**Results for crystals of space group P4/mmm: density of states near the Fermi level and maximum zone-centre phonon frequency without LO shift**

We start with 8 crystals of space group P4/mmm. Their density of states near the Fermi level and maximum zone-centre phonon frequency without LO shift were calculated with PBEsol in VASP, and the table shows the results.

```
crystal   DOS within 0.2 eV of the Fermi level (states/eV per atom)  max. phonon at Γ, no LO shift (cm⁻¹)
Ti2NbRu3                                                      0.548                                   325
LuIn2Ge                                                       0.378                                   157
AlCd7                                                         0.341                                   167
CoRuSn4                                                       0.725                                   190
Sc2PCl3                                                       0.315                                   296
MgZnO2                                                        0.045                                   497
Al4CoPt                                                       0.479                                   412
SrMg2Pb                                                       0.511                                   194
```

We looked for a connection between density of states near the Fermi level and maximum zone-centre phonon frequency without LO shift in these data but found none that is clear.